Table of formation energy and mean nearest-neighbour distance for crystals of space group I-42d

We calculated the formation energy and mean nearest-neighbour distance of 12 crystals of space group I-42d with SCAN+rVV10 as implemented in VASP 6.6.1, and the values are collected in the table. Unlike the other columns, the mean atomic mass was derived from the chemical formula rather than from the calculations.

| crystal | formation energy (eV/atom) | mean nearest-neighbour distance (Å) | mean atomic mass (u) |
|---|---|---|---|
| SiSnP2 | 0.07 | 2.3946 | 52.2 |
| CdPbAs2 | 0.01 | 2.6538 | 117.4 |
| SiPbP2 | -0.02 | 2.4165 | 74.3 |
| CdSnAs2 | -0.12 | 2.6261 | 95.2 |
| CdSiAs2 | -0.15 | 2.4270 | 72.6 |
| Hg2TeSe | -0.16 | 2.7017 | 151.9 |
| CdSiP2 | -0.26 | 2.3231 | 50.6 |
| Cd2TeSe | -0.55 | 2.6936 | 107.8 |
| Be2TeSe | -0.66 | 2.2930 | 56.1 |
| SiS2 | -0.81 | 2.1316 | 30.7 |
| Mg2TeSe | -1.19 | 2.6265 | 63.8 |
| SiO2 | -3.10 | 1.6100 | 20.0 |

The mean nearest-neighbour distance was largest for Hg2TeSe (2.7017 Å) and smallest for SiO2 (1.6100 Å). When the crystals were compared pairwise, the one with the larger mean nearest-neighbour distance usually also had the higher mean atomic mass. An exception was Mg2TeSe, whose mean nearest-neighbour distance of 2.6265 Å exceeded the 2.4165 Å of SiPbP2, while its mean atomic mass of 63.8 u was lower than the 74.3 u of SiPbP2. Although the mean nearest-neighbour distance of CdPbAs2 (2.6538 Å) was close to that of Mg2TeSe (2.6265 Å), the mean atomic mass differed markedly, at 117.4 u against 63.8 u.